In this section I turn to 8 crystals that contain tungsten. Their volume per atom, formation energy and density, as listed below, come from calculations with vdW-DF3-opt2 that I carried out in Quantum ESPRESSO 7.5. The mean atomic mass is derived from the formula of each crystal and not from the calculations.

| crystal | volume per atom (Å³) | mean atomic mass (u) | formation energy (eV/atom) | density (g/cm³) |
|---|---|---|---|---|
| AlWS4 (C2/m) | 18.2 | 57 | −0.84 | 5.2 |
| TiNb2WC4 (P3m1) | 12.6 | 58 | −0.11 | 7.7 |
| WSiC2 (Pmc2_1) | 11.1 | 59 | 0.30 | 8.8 |
| AlGaW2S8 (Cm) | 18.5 | 60 | −0.73 | 5.4 |
| Ti3Al2W (P4/mmm) | 16.0 | 64 | −0.31 | 6.6 |
| GaWS4 (C2/m) | 18.7 | 64 | −0.62 | 5.7 |
| W2N3 (P6_3/mmc) | 11.2 | 82 | −0.28 | 12.2 |
| Ti3Ru2W (P4/mmm) | 14.8 | 88 | −0.51 | 9.9 |

On the whole, crystals with a higher formation energy have a smaller volume per atom, although there are exceptions. A counterexample: GaWS4 (formation energy −0.62 eV/atom, volume per atom 18.7 Å³) and AlWS4 (formation energy −0.84 eV/atom, volume per atom 18.2 Å³). The formation energy of GaWS4 is higher, yet its volume per atom is larger. No crystal in the table exceeds WSiC2 in formation energy (0.30 eV/atom), and none falls below AlWS4 (−0.84 eV/atom).